## Calculated defect formation energy and outward shift of the neighbours for point defects in crystals that contain aluminium

Using PBEsol in VASP 6.6.1, the defect formation energy and outward shift of the neighbours were calculated for 10 point defects in crystals that contain aluminium, and the results are tabulated below.

| crystal | crystal structure | defect | defect formation energy (eV) | mean outward shift of neighbours (Å) |
|---|---|---|---|---|
| TiTa2NbAl12 | Pmmm | Al vacancy (site 5 of 6), cell of 31 atoms | 2.350 | -0.03 |
| Sc3AlN4 | R-3m | Sc vacancy (site 1 of 2), cell of 31 atoms | 9.546 | 0.10 |
| NaAlSi | P4/nmm | Al-on-Na antisite, cell of 24 atoms | 1.294 | -0.04 |
| ScAlN2 | P3m1 | N vacancy (next to 3 Al and 1 Sc), cell of 35 atoms | 4.808 | 0.04 |
| Al3InSb4 | Amm2 | Al-on-In antisite, cell of 32 atoms | -0.147 | -0.11 |
| ScAlCu2O4 | P2/m | Sc-on-Cu antisite (6-fold site), cell of 32 atoms | -1.144 | 0.13 |
| Al5Co | P2/m | Al vacancy (next to 10 Al and 2 Co), cell of 35 atoms | 0.726 | -0.14 |
| Sc2AlInN4 | Pmm2 | Al-on-In antisite, cell of 32 atoms | -3.047 | -0.12 |
| AlSb | zinc blende | Sb vacancy, cell of 31 atoms | 3.628 | -0.37 |
| BaAlAgH6 | F-43m | Ag vacancy, cell of 35 atoms | 0.004 | 0.12 |

The data show no evident relation between the defect formation energy and the outward shift of the neighbours. The outward shift of the neighbours of the Sc-on-Cu antisite in ScAlCu2O4 is the largest in the table, at 0.13 Å, and that of the Sb vacancy in AlSb the smallest, at -0.37 Å. Averaged over the 4 crystals that contain scandium, the outward shift of the neighbours is 0.04 Å. The remaining crystals average -0.10 Å.

All defects are neutral. Their energies refer to atoms exchanged with the pure elements.